# Computed minimum direct gaps of crystals that contain magnesium

I computed minimum direct gaps for 13 crystals that contain magnesium with MS2, using VASP 6.6.1. The results are in the table. All structures had been relaxed with PBE first. The mean atomic mass column comes straight from the formula.

```json
[
  {"crystal": "MgGeN2 (Ima2)", "minimum direct gap (eV)": 0.228, "mean atomic mass (u)": 31},
  {"crystal": "MgZn5Cd2Te8 (P3m1)", "minimum direct gap (eV)": 1.156, "mean atomic mass (u)": 100},
  {"crystal": "MgZn5Cd2Se8 (P3m1)", "minimum direct gap (eV)": 1.254, "mean atomic mass (u)": 75},
  {"crystal": "Mg2Zn5CdSe8 (R3m)", "minimum direct gap (eV)": 1.350, "mean atomic mass (u)": 70},
  {"crystal": "Mg5HgO6 (P2/m)", "minimum direct gap (eV)": 1.649, "mean atomic mass (u)": 35},
  {"crystal": "Mg2Pb4SeS5 (P3m1)", "minimum direct gap (eV)": 1.698, "mean atomic mass (u)": 93},
  {"crystal": "MgZn5Cd2S8 (P3m1)", "minimum direct gap (eV)": 1.988, "mean atomic mass (u)": 52},
  {"crystal": "MgTe (NiAs type)", "minimum direct gap (eV)": 2.450, "mean atomic mass (u)": 76},
  {"crystal": "Mg2AlGaIn2O8 (Pm)", "minimum direct gap (eV)": 2.458, "mean atomic mass (u)": 36},
  {"crystal": "Mg5ZnO6 (P2/m)", "minimum direct gap (eV)": 3.785, "mean atomic mass (u)": 24},
  {"crystal": "MgSiN2 (Pna2_1)", "minimum direct gap (eV)": 4.710, "mean atomic mass (u)": 20},
  {"crystal": "MgO (rock salt)", "minimum direct gap (eV)": 4.847, "mean atomic mass (u)": 20},
  {"crystal": "MgH4BrClO2 (Cm)", "minimum direct gap (eV)": 5.095, "mean atomic mass (u)": 20}
]
```

Where the minimum direct gap is larger, the mean atomic mass is mostly lower. MgTe and MgGeN2 go against this. MgTe has the larger minimum direct gap (2.450 eV against 0.228 eV), yet its mean atomic mass is higher: 76 u against 31 u. 5 crystals contain oxygen. Their minimum direct gap averages 3.567 eV, against 1.854 eV for the remaining ones.